Below are 6 crystals with the fcc structure with their density of states near the Fermi level and Fermi velocity, all calculated with PBEsol using Quantum ESPRESSO 7.5. A separate method, PBE, was used to relax the structures first.

| crystal | DOS within 0.2 eV of the Fermi level (states/eV per atom) | mean Fermi velocity (×10⁵ m/s) |
|---|---|---|
| Pt | 1.89 | 4.1 |
| Pd | 2.26 | 2.8 |
| Cu | 0.31 | 10.7 |
| Rh | 1.36 | 5.9 |
| Ti | 1.72 | 3.4 |
| Co | 1.17 | 3.8 |

Cu has the highest Fermi velocity in the table, 10.7 ×10⁵ m/s. Pd has the lowest Fermi velocity, 2.8 ×10⁵ m/s. Crystals with a higher density of states near the Fermi level mostly have a lower Fermi velocity. An exception: Pt has a higher density of states near the Fermi level than Ti (1.89 states/eV per atom against 1.72 states/eV per atom), and still its Fermi velocity of 4.1 ×10⁵ m/s is higher than that of Ti, 3.4 ×10⁵ m/s.